### Fermi velocity and density of states near the Fermi level across crystals of space group Pmm2

Calculations with LDA in Elk supplied the Fermi velocity and density of states near the Fermi level for the 7 crystals of space group Pmm2 listed here. Relaxation of the crystal structures preceded these calculations and was carried out with PBEsol. No calculation was needed for the mean atomic mass, which is fixed by the composition of each crystal.

\begin{tabular}{lrrr}
\hline
crystal & mean Fermi velocity (×10⁵ m/s) & mean atomic mass (u) & DOS within 0.2 eV of the Fermi level (states/eV per atom) \\
\hline
ZrTaGe2 & 5.33 & 104 & 0.5 \\
Li2HfTa & 4.54 & 93 & 0.6 \\
TaRuP2 & 4.20 & 86 & 0.5 \\
InSbAsP & 7.35 & 86 & 0.3 \\
TaNbSi2 & 6.76 & 83 & 0.4 \\
WMoN2 & 5.41 & 77 & 0.5 \\
SnGeSiC & 8.24 & 58 & 0.3 \\
\hline
\end{tabular}

The highest Fermi velocity in the table belongs to SnGeSiC (8.24 ×10⁵ m/s), the lowest to TaRuP2 (4.20 ×10⁵ m/s). Broadly speaking, density of states near the Fermi level and Fermi velocity move in opposite directions in this table.

The trend fails for Li2HfTa against TaRuP2: Li2HfTa leads in density of states near the Fermi level (0.6 states/eV per atom against 0.5 states/eV per atom), but its Fermi velocity is higher (4.54 ×10⁵ m/s against 4.20 ×10⁵ m/s). Those 4 crystals that contain tantalum average 5.21 ×10⁵ m/s in Fermi velocity, while the remaining ones average 7.00 ×10⁵ m/s.